The table below lists 17 crystals of space group R-3m that contain sulfur with their lattice parameter a and density. All of these values come from LDA calculations run in GPAW.

```
crystal   a (Å)  density (g/cm³)
Hg2TeS   3.9982             10.1
HgPbS2   4.0033              8.8
InTlS2   3.8045              7.1
InAuS2   3.8081              6.9
PbSnS2   4.0715              6.8
InAgS2   3.7282              6.4
AlAuS2   3.4808              6.4
RbLuS2   3.8840              5.5
Ge2SeS   3.8201              5.4
NaLuS2   3.8066              5.4
Ba2SO    4.1257              5.3
KBiS2    4.0464              5.1
BaSnS2   4.2536              4.9
SnS2     3.6257              4.6
RbLaS2   4.2303              4.2
GaS      3.5649              4.1
BS       3.0102              2.7
```

If you look for a relation between the lattice parameter a and the density here, you won't find a clear one. Take Hg2TeS and KBiS2, with lattice parameter a values of 3.9982 Å and 4.0464 Å. Those are nearly the same, but the density comes out as 10.1 g/cm³ for Hg2TeS and 5.1 g/cm³ for KBiS2.